What we had here were 7 crystals of space group Immm that contain carbon, and for each of them we calculated the mean nearest-neighbour distance and lattice parameter c with LDA, using VASP 6.6.1.

| crystal | mean nearest-neighbour distance (Å) | c (Å) |
|---|---|---|
| Ti2VC3 | 2.09 | 8.937 |
| Ti2TaC3 | 2.15 | 9.168 |
| HfTi2C3 | 2.16 | 9.283 |
| TaNb2CN2 | 2.17 | 9.306 |
| ZrTi2C3 | 2.16 | 9.334 |
| TaNb2C3 | 2.21 | 9.395 |
| Sc3CoC4 | 1.85 | 11.742 |

The largest lattice parameter c in the table belonged to Sc3CoC4 (11.742 Å), and the smallest lattice parameter c belonged to Ti2VC3 (8.937 Å). Knowing the lattice parameter c of a crystal in this set told us little about its mean nearest-neighbour distance. When we split the table, the 4 crystals that contain titanium averaged a lattice parameter c of 9.180 Å and the rest one of 10.148 Å.